Using VASP 6.6.1 at the PBEsol level, the Poisson's ratio, elastic constant C11, minimum optical phonon frequency and density were worked out for 8 crystals that contain phosphorus, as the table shows.

| crystal | Poisson's ratio | C11 (GPa) | min. optical phonon at Γ (cm⁻¹) | density (g/cm³) |
|---|---|---|---|---|
| SrAgP (P6_3/mmc) | 0.240 | 146 | 79 | 5.6 |
| AlInSbP (P-4m2) | 0.288 | 107 | 46 | 4.5 |
| In3CuP2Te2 (P-4m2) | 0.310 | 95 | 42 | 5.5 |
| KMg4As2P (P4/mmm) | 0.314 | 87 | 48 | 2.7 |
| CaPb2P2 (P-3m1) | 0.262 | 83 | 44 | 6.4 |
| NaSrP (P-62m) | 0.199 | 76 | 90 | 3.2 |
| In4Sb3P (P-43m) | 0.297 | 68 | 43 | 5.5 |
| KSnPBr2 (P-6m2) | 0.364 | 36 | -227 | 3.6 |

The minimum optical phonon frequency and the Poisson's ratio tended to move in opposite directions in this table. The tendency did not hold for KMg4As2P and CaPb2P2. Although KMg4As2P had the higher minimum optical phonon frequency, 48 cm⁻¹ against 44 cm⁻¹, its Poisson's ratio was higher (0.314 against 0.262).

The phonon table followed the usual practice of writing imaginary frequencies as negative numbers. Wherever one appeared, it indicated that the structure was not stable in this form.